Below are calculated values for 10 crystals of space group P-4m2. The table gives the minimum direct gaps, computed with G0W0@LDA in ABINIT. Before these calculations, the structures had been relaxed with PBEsol. The mean atomic mass column is not computed. It is fixed by the chemical formula.

```
crystal	mean atomic mass (u)	minimum direct gap (eV)
HfTiO4	48	4.0
YTaO4	56	4.4
Cd2TeS	96	1.2
Na2MgZnAs2	48	1.0
CsKMgSe2	71	2.9
Si3Ge	39	1.2
HfSnO4	60	3.6
HfGeO4	53	2.4
ZrTiO4	34	4.0
CsKMgTe2	90	2.6
```

The minimum direct gap does not follow the mean atomic mass in any clear way here.